## Maximum atomic spin moment and maximum gap near the Fermi level for a set of point defects in crystals that contain sodium

Here are the maximum atomic spin moment and maximum gap near the Fermi level I calculated for 14 point defects in crystals that contain sodium, using HSE06@PBE as implemented in GPAW. The crystal structures themselves had been relaxed beforehand with r2SCAN.

```
crystal,crystal structure,defect,max. spin moment of an atom (μB),max. gap near the Fermi level (eV)
Na4HgP2,R-3m,"P interstitial, cell of 29 atoms",0.15,0.888
NaAlI4,Pnma,"I vacancy (site 1 of 3), cell of 23 atoms",0.20,1.629
RbNa2BO3,Pmmn,"Ge-doped, cell of 28 atoms",0.13,1.829
Na4SeSO8,F222,"Na interstitial, cell of 29 atoms",0.20,2.234
Na4AgCl5,Immm,"Se-doped, cell of 30 atoms",0.16,2.587
NaH2N,Fddd,"N interstitial, cell of 33 atoms",0.18,2.723
NaNO2,Imm2,12.5% C,0.18,2.752
NaH,rock salt,"H vacancy, cell of 53 atoms",0.02,2.756
Na2PHO4,P2_1,"N-doped, cell of 32 atoms",0.27,2.781
Na2MoO4,spinel,"F-doped, cell of 28 atoms",0.67,3.402
Na2SO4,Fddd,"Cd-doped, cell of 28 atoms",0.28,3.654
Cs2NaYF6,Fm-3m,8.33% S,0.45,3.771
NaHF2,R-3m,"Pb-doped, cell of 32 atoms",0.20,5.457
K2NaAlF6,Fm-3m,"Zn-doped, cell of 40 atoms",0.45,6.348
```

F-doped Na2MoO4 comes out with the largest maximum atomic spin moment in the table (0.67 μB), and the H vacancy in NaH with the smallest maximum atomic spin moment (0.02 μB). The maximum atomic spin moment follows the maximum gap near the Fermi level fairly well, in the sense that crystals whose maximum gap near the Fermi level is larger mostly have a larger maximum atomic spin moment too.

An example that does not follow the pattern is the H vacancy in NaH, whose maximum gap near the Fermi level of 2.756 eV exceeds the 1.629 eV of the I vacancy in NaAlI4, while the maximum atomic spin moment of the H vacancy in NaH (0.02 μB) is smaller than that of the I vacancy in NaAlI4 (0.20 μB). The 3 crystals that contain fluorine have a mean maximum atomic spin moment of 0.37 μB, while the others average 0.22 μB.